### Mean nearest-neighbour distance and density of states near the Fermi level of crystals that contain cobalt

Here we compare mean nearest-neighbour distance and density of states near the Fermi level for 7 crystals that contain cobalt. The values come from calculations with PBEsol, run in VASP.

| crystal | structure | mean nearest-neighbour distance (Å) | DOS within 0.2 eV of the Fermi level (states/eV per atom) |
|---|---|---|---|
| ThCo2 | cubic Laves | 2.66 | 1.17 |
| TiAl2Co | Pmn2_1 | 2.58 | 0.59 |
| GdCo2Ge2 | I4/mmm | 2.46 | 0.71 |
| Fe2Co3Ni3 | P-4m2 | 2.45 | 0.76 |
| Co2Ni2Cu | Immm | 2.42 | 1.18 |
| CoRu2 | fluorite | 2.39 | 1.49 |
| HfCoNiSi2 | Cccm | 2.35 | 0.58 |

Of all the crystals here, ThCo2 has the largest mean nearest-neighbour distance. Its value is 2.66 Å. The smallest mean nearest-neighbour distance is that of HfCoNiSi2, 2.35 Å. Knowing the mean nearest-neighbour distance of a crystal here does not help predict its density of states near the Fermi level.